## The defect formation energy and outward shift of the neighbours of titanium vacancies

Below you will find 9 titanium vacancies, each with its defect formation energy and outward shift of the neighbours. These numbers were calculated, not measured: the method is r2SCAN, and the program is VASP.

| crystal | crystal structure | defect | defect formation energy (eV) | mean outward shift of neighbours (Å) |
|---|---|---|---|---|
| BaSr2Ti3O9 | P-3m1 | Ti vacancy (site 1 of 2), cell of 29 atoms | 15.870 | 0.179 |
| TiC | P6_3/mmc | Ti vacancy, cell of 31 atoms | 7.266 | 0.107 |
| TiTaCN | R3m | Ti vacancy, cell of 27 atoms | 3.741 | 0.075 |
| TiTaWN3 | P3m1 | Ti vacancy, cell of 23 atoms | 3.004 | 0.065 |
| ZrTi4N5 | C2/m | Ti vacancy (site 2 of 2), cell of 29 atoms | 2.862 | 0.100 |
| Ti5Nb3Si8 | Cmmm | Ti vacancy (site 3 of 3), cell of 31 atoms | 2.114 | −0.086 |
| Ti3IrSi4 | Pm | Ti vacancy (site 1 of 3), cell of 31 atoms | 2.000 | −0.135 |
| Ti5Te4 | I4/m | Ti vacancy (12-fold site), cell of 26 atoms | 1.555 | −0.046 |
| TiAl3 | I4/mmm | Ti vacancy, cell of 35 atoms | 0.938 | −0.022 |

The defect formation energy runs from 0.938 eV for the Ti vacancy in TiAl3 up to 15.870 eV for the Ti vacancy in BaSr2Ti3O9. Crystals with a higher defect formation energy mostly have a larger outward shift of the neighbours as well. The Ti vacancy in Ti5Nb3Si8 and the Ti vacancy in TiAl3 go against this. With 2.114 eV, the Ti vacancy in Ti5Nb3Si8 has the higher defect formation energy (for the Ti vacancy in TiAl3 it is 0.938 eV), but the outward shift of the neighbours of the Ti vacancy in Ti5Nb3Si8, −0.086 Å, is smaller than that of the Ti vacancy in TiAl3, −0.022 Å. The defects are neutral. Their energies assume that atoms are exchanged with the pure elements.